## Table of maximum atomic spin moment and density of states near the Fermi level for point defects in crystals that contain antimony

The table lists maximum atomic spin moment and density of states near the Fermi level for 8 point defects in crystals that contain antimony. All values were calculated at the LDA level with SIESTA. The geometries come from an earlier relaxation with PBEsol.

```
crystal     crystal structure                                      defect  max. spin moment of an atom (μB)  DOS within 0.4 eV of the Fermi level (states/eV per atom)
In2Ni6BiSb               Pmm2                                    8.33% Mn                             2.465                                                       0.67
MnCuSb                  I-4m2            O interstitial, cell of 25 atoms                             3.897                                                       0.46
Cr3NiSb4                P-3m1                                    6.25% As                             2.854                                                       0.71
Mn2NiAuSb2                R3m  Mn vacancy (4-fold site), cell of 23 atoms                             3.938                                                       0.32
Mn2Cu2SbAs               P4mm                Cu vacancy, cell of 23 atoms                             3.458                                                       0.64
MnNiSb           half-Heusler           Sb interstitial, cell of 25 atoms                             3.752                                                       0.50
MnNi2Sb               Heusler                  Pd-doped, cell of 32 atoms                             3.422                                                       0.59
MnPtSb               P4_2/mmc                                      25% Cu                             3.990                                                       0.51
```

On the whole, the maximum atomic spin moment is smaller in crystals whose density of states near the Fermi level is higher. MnPtSb with 25% Cu breaks the pattern when set beside the O interstitial in MnCuSb. Its density of states near the Fermi level is higher (0.51 states/eV per atom against 0.46 states/eV per atom). Its maximum atomic spin moment, however, is larger (3.990 μB against 3.897 μB).

5 crystals in the table contain nickel. Their mean maximum atomic spin moment is 3.286 μB, compared with 3.782 μB for the remaining ones. The largest maximum atomic spin moment in the table belongs to MnPtSb with 25% Cu, at 3.990 μB. The smallest belongs to In2Ni6BiSb with 8.33% Mn, at 2.465 μB.